# Minimum direct gap, elastic constant C11 and Debye temperature of crystals that contain lead: calculated values

The following table gives calculated values of the minimum direct gap, elastic constant C11 and Debye temperature for 10 crystals that contain lead. All calculations were carried out with WC in SIESTA.

```
crystal    structure  minimum direct gap (eV)  C11 (GPa)  elastic Debye temperature (K)
CaPbF4          R-3m                     4.86        115                            292
BaPbF6          R-3m                     2.42         85                            249
Sr2ZrPbO6     P4/mmm                     1.79        242                            469
Ba2ZrPbO6     P4/mmm                     1.42        243                            450
Cd3PbTe4       P-43m                     1.36         49                             72
TiZn2PbO6         R3                     1.27        289                            445
SnPbSeS          R3m                     1.23        100                            243
Hg3PbTe4       P-43m                     1.00         56                            105
PbTe       rock salt                     0.73        132                            184
Pb3Te2S        P-3m1                     0.62         88                            198
```

The Debye temperature and the elastic constant C11 went largely together: a higher Debye temperature usually came with a higher elastic constant C11. One exception was BaPbF6: its Debye temperature was higher than that of PbTe (249 K against 184 K), yet its elastic constant C11, 85 GPa, was lower than the 132 GPa of PbTe.